### Band gaps for a set of crystals with the cubic perovskite structure that contain oxygen

This table lists the band gaps of 9 crystals with the cubic perovskite structure that contain oxygen, which I calculated with r2SCAN in GPAW. The geometries were relaxed with PBE in a separate step before I ran these calculations. Unlike the other columns, the mean atomic mass needs no calculation beyond the formula.

\begin{tabular}{lrr}
\hline
crystal & band gap (eV) & mean atomic mass (u) \\
\hline
SrNbO3 & 0.000 & 45.7 \\
BaPbO3 & 0.000 & 78.5 \\
YCoO3 & 0.345 & 39.2 \\
BaSnO3 & 1.065 & 60.8 \\
TiSnO3 & 1.337 & 42.9 \\
PbTiO3 & 1.941 & 60.6 \\
CaSnO3 & 2.153 & 41.4 \\
SrTiO3 & 2.228 & 36.7 \\
YAlO3 & 3.377 & 32.8 \\
\hline
\end{tabular}

Crystals with a larger band gap mostly have a lower mean atomic mass. PbTiO3 has a larger band gap than YCoO3 (1.941 eV against 0.345 eV), yet its mean atomic mass is higher (60.6 u against 39.2 u).